This table reports calculated volume per atom and minimum direct gap for 17 crystals that contain oxygen. The calculations used PBEsol in Quantum ESPRESSO. The mean atomic mass is not a result of the calculations but follows directly from the chemical formula.

| crystal | structure | volume per atom (Å³) | mean atomic mass (u) | minimum direct gap (eV) |
|---|---|---|---|---|
| Sr2HfPbO6 | I4/m | 14.0 | 65.69 | 2.384 |
| BaZr2PbO6 | P4/mmm | 14.4 | 62.30 | 3.441 |
| Hf4Zn3SnO12 | Im-3 | 11.9 | 61.04 | 3.695 |
| ZnCdW2O8 | P2 | 11.7 | 56.12 | 2.950 |
| Cd4SiSnO8 | I-4 | 14.5 | 51.74 | 0.963 |
| SrCaTiPbO6 | I-4 | 12.8 | 47.88 | 1.797 |
| ZrSnO4 | Cmmm | 12.5 | 45.66 | 2.115 |
| HfSiO4 | P-42_1m | 10.1 | 45.10 | 3.128 |
| CdSe2O5 | C2/c | 15.0 | 43.79 | 3.300 |
| BaSO3 | P2_1/m | 16.0 | 43.48 | 4.293 |
| CdPO3 | R3 | 16.6 | 38.28 | 1.623 |
| GeO2 | Fd-3m | 20.9 | 34.88 | 2.824 |
| HfSi3O8 | C2/m | 8.9 | 32.56 | 3.428 |
| Sc2O3 | Ia-3 | 11.7 | 27.58 | 3.870 |
| Ca2SiO4 | P6_3mc | 13.7 | 24.61 | 3.270 |
| TiSiO4 | Cmmm | 9.1 | 23.32 | 1.076 |
| ScAl3O6 | P-3m1 | 9.7 | 22.19 | 4.208 |

The minimum direct gap of BaSO3, 4.293 eV, is the largest minimum direct gap in the set. At the other end lies Cd4SiSnO8, with 0.963 eV. Within the present data, the mean atomic mass gives no clear indication of the minimum direct gap.